### Calculated maximum atomic spin moment and density of states near the Fermi level, crystals of three elements

The maximum atomic spin moment and density of states near the Fermi level given here for 8 crystals of three elements came from revTPSS calculations run in VASP. Relaxed structures were taken from prior PBE calculations.

| crystal | max. spin moment of an atom (μB) | DOS within 0.2 eV of the Fermi level (states/eV per atom) |
|---|---|---|
| Cr3Fe3Sn2 (P-6m2) | 2.3 | 0.630 |
| AlFe2Co (P4/mmm) | 2.5 | 0.744 |
| MnFe3Ni4 (I4/mmm) | 3.1 | 0.836 |
| FeCoNi (P3m1) | 2.7 | 0.898 |
| CoNiPd (P-6m2) | 2.0 | 1.123 |
| CoNi3N (R3m) | 0.9 | 1.172 |
| Co3AgW2 (R-3m) | 1.6 | 1.213 |
| Fe2CoPd (P-6m2) | 2.8 | 1.258 |

The maximum atomic spin moment was largest for MnFe3Ni4 and smallest for CoNi3N, with values of 3.1 μB and 0.9 μB. The maximum atomic spin moment and the density of states near the Fermi level showed no clear relation in this table. The 5 crystals that contain iron had a mean maximum atomic spin moment of 2.7 μB, the others one of 1.5 μB.